The surface energy and ionisation energy of films that contain indium from calculation

For 10 films that contain indium, the table gives the surface energy and ionisation energy as calculated with PBE in SIESTA 5.4.2.

```
crystal	crystal structure	film	surface energy (J/m²)	ionisation energy (eV)
In2Se3(0001)	R-3c	12.6 Å	0.1	6.2
GaInO3(0001)	R-3	19.1 Å	1.1	6.1
GaInAsN(11-20)	P3m1	5.7 Å	0.6	5.1
Ga2In3As2P3(010)	Cm	6.2 Å	0.6	5.1
InP(110)	zinc blende	12.6 Å	0.6	5.1
AlGa3InAs5(010)	Cm	8.3 Å	0.6	4.9
GaIn5As6(010)	Cm	19.4 Å	0.5	4.7
AlIn2P3(10-10)	P-3m1	6.6 Å	0.4	4.0
Ga2InBi3(100)	I-4m2	9.3 Å	0.3	3.9
Sc3InN4(010)	C2/m	8.1 Å	2.5	3.5
```

In this set, the surface energy does not follow the ionisation energy in any clear way. The ionisation energy is highest for In2Se3(0001) (6.2 eV) and lowest for Sc3InN4(010) (3.5 eV).